**Crystals that contain zinc: band gaps**

Calculations with r2SCAN in VASP gave the band gaps listed here. The table holds 6 crystals that contain zinc. Geometry: relaxed with LDA before the calculations shown here. The mean atomic mass does not depend on the method. It follows from the formula.

| crystal | structure | band gap (eV) | mean atomic mass (u) |
|---|---|---|---|
| ZnCdO2 | P-4m2 | 0.362 | 52.4 |
| V2ZnCdO7 | C2 | 2.765 | 35.6 |
| Mg2ZnO3 | P2_1/m | 4.094 | 27.0 |
| Zn4Si3GeSb8 | P-4 | 0.478 | 87.0 |
| ZnPtGe2 | P-3m1 | 0.000 | 101.4 |
| ZnCdSe2 | R3m | 1.365 | 83.9 |

There is a tendency here. A larger band gap mostly means a lower mean atomic mass. Compare Zn4Si3GeSb8 with ZnCdO2. Zn4Si3GeSb8 has the larger band gap: 0.478 eV against 0.362 eV. Its mean atomic mass is higher, though: 87.0 u against 52.4 u. Mg2ZnO3 has the largest band gap, at 4.094 eV. ZnPtGe2 has the smallest, at 0.000 eV. Group the crystals. 3 of them contain oxygen, with a mean band gap of 2.407 eV. The others give a mean of 0.614 eV.